The table lists the mean nearest-neighbour distance and surface energy of 12 films with (100) faces, calculated with PET-MAD-S 1.6 in UPET.

```
crystal          crystal structure    film  mean nearest-neighbour distance (Å)  surface energy (J/m²)
Ga5Sb4As(100)                I-4m2   8.7 Å                                 2.58                   0.57
LaAl3Ag(100)                  I4mm  10.9 Å                                 2.71                   1.19
Al3Ga2As4P(100)              I-4m2   6.0 Å                                 2.41                   0.86
RuP(100)                      Pnma  11.0 Å                                 2.30                   2.26
RuB2(100)                     Pmmn   5.7 Å                                 1.85                   2.91
Sc2InN3(100)                  C2/m   4.8 Å                                 2.12                   2.57
TaGa3(100)                  I4/mmm   3.8 Å                                 2.61                   1.68
Al2Cu(100)                    C2/m   4.0 Å                                 2.50                   1.33
CuAgAu2Sn2(100)               Immm   8.1 Å                                 2.70                   0.82
Bi2TeO2(100)                I4/mmm   3.9 Å                                 2.30                   0.38
MgSiN2(100)                 Pna2_1   8.0 Å                                 1.76                   2.02
MgHg4Te5(100)                I-4m2   6.9 Å                                 2.79                   0.25
```

RuB2(100) shows the highest surface energy in the table, 2.91 J/m², while MgHg4Te5(100) shows the lowest, 0.25 J/m². Crystals with a larger mean nearest-neighbour distance mostly have a lower surface energy. The tendency fails for TaGa3(100) and Bi2TeO2(100). Although TaGa3(100) has the larger mean nearest-neighbour distance, 2.61 Å against 2.30 Å, its surface energy of 1.68 J/m² is higher than the 0.38 J/m² of Bi2TeO2(100).